**Computed values of maximum atomic spin moment and band gap, crystals of three elements**

This table holds the calculated maximum atomic spin moment and band gap of 11 crystals of three elements. The calculations were done in GPAW at the LDA+U level. For the geometry, we used structures that had already been relaxed with rev-vdW-DF2. Unlike the other columns, the mean atomic mass is simply worked out from the formula.

| crystal | structure | max. spin moment of an atom (μB) | band gap (eV) | mean atomic mass (u) |
|---|---|---|---|---|
| FeH2O2 | P-3m1 | 3.610 | 1.523 | 18.0 |
| NiSiF6 | P4/mmm | 1.805 | 1.592 | 25.1 |
| Li2Co3F8 | R-3m | 2.697 | 0.000 | 26.4 |
| MnOF | Pnma | 3.820 | 0.401 | 30.0 |
| Cr2Cl3F3 | R3 | 2.883 | 2.731 | 33.4 |
| MgCu3O4 | Amm2 | 0.698 | 0.000 | 34.9 |
| MnGeO3 | R-3 | 3.019 | 0.381 | 35.1 |
| FeClO | Pmmn | 4.086 | 0.966 | 35.8 |
| MnPS3 | C2/m | 4.364 | 1.934 | 36.4 |
| MnGeO2 | P4mm | 4.146 | 0.000 | 39.9 |
| VPbO3 | P4mm | 1.005 | 1.961 | 61.2 |

There is no clear connection between the mean atomic mass and the band gap of these crystals.